Using VASP with PBEsol, the c-axis Drude plasma energy, Poisson's ratio, c-axis product of resistivity and mean free path and density of states near the Fermi level were calculated for 12 crystals of space group P3m1, and the results are gathered in the table.

| crystal | c-axis Drude plasma energy (eV) | Poisson's ratio | c-axis product of resistivity and mean free path (×10⁻¹⁶ Ω m²) | DOS within 0.2 eV of the Fermi level (states/eV per atom) |
|---|---|---|---|---|
| Al3PN2 | 2.47 | 0.297 | 48.831 | 0.1 |
| Hf2NbCN2 | 5.92 | 0.234 | 12.204 | 0.3 |
| In3NiPd | 4.49 | 0.303 | 19.397 | 0.3 |
| AlCuPt2 | 3.43 | 0.333 | 31.278 | 0.4 |
| In2AuPd2 | 4.83 | 0.397 | 17.011 | 0.4 |
| NbGaN2 | 3.85 | 0.356 | 14.975 | 0.4 |
| Ta2VWC2 | 4.59 | 0.281 | 12.752 | 0.4 |
| NbVBC | 6.27 | 0.261 | 7.699 | 0.5 |
| WMoC | 7.73 | 0.278 | 6.190 | 0.5 |
| VMoC | 5.63 | 0.254 | 8.087 | 0.5 |
| In2Ni2Au | 4.21 | 0.347 | 16.698 | 0.5 |
| MnFe2Co | 5.66 | 0.261 | 4.604 | 1.3 |

There is a general trend for the Poisson's ratio to be higher where the c-axis product of resistivity and mean free path is larger. Still, there are departures from the trend, such as Al3PN2 and NbGaN2. Here Al3PN2 has the larger c-axis product of resistivity and mean free path, at 48.831 ×10⁻¹⁶ Ω m² against 14.975 ×10⁻¹⁶ Ω m², while its Poisson's ratio is lower, at 0.297 against 0.356. On average, the Poisson's ratio comes to 0.262 for the 5 crystals that contain carbon and to 0.328 for the others. Of all entries, In2AuPd2 shows the highest Poisson's ratio, 0.397, and Hf2NbCN2 the lowest, 0.234.